### Computed mean nearest-neighbour distance, density and density of states near the Fermi level across crystals that contain silicon

This table collects calculated mean nearest-neighbour distance, density and density of states near the Fermi level for 7 crystals that contain silicon, obtained with vdW-DF-cx in SIESTA.

| crystal | mean nearest-neighbour distance (Å) | density (g/cm³) | DOS within 0.2 eV of the Fermi level (states/eV per atom) |
|---|---|---|---|
| Si4GeC3 (P3m1) | 1.97 | 3.4 | 0.22 |
| Si5Sn (R32) | 2.65 | 4.0 | 0.44 |
| Si3GeSnC3 (R3m) | 2.02 | 4.5 | 0.25 |
| TiVSi2 (Immm) | 2.52 | 4.7 | 0.61 |
| ZrSi (Cmmm) | 2.75 | 5.6 | 0.46 |
| TiWSi4 (Amm2) | 2.57 | 6.8 | 0.55 |
| CoPtSi2 (Pmc2_1) | 2.31 | 9.6 | 0.25 |

Most crystals with a larger mean nearest-neighbour distance also show a higher density of states near the Fermi level, although the pattern is not strict. The tendency does not hold for Si5Sn and TiVSi2. With 2.65 Å against 2.52 Å, Si5Sn leads in mean nearest-neighbour distance, while its density of states near the Fermi level of 0.44 states/eV per atom is lower than the 0.61 states/eV per atom of TiVSi2. Of all entries, TiVSi2 has the highest density of states near the Fermi level, 0.61 states/eV per atom, and Si4GeC3 the lowest, 0.22 states/eV per atom.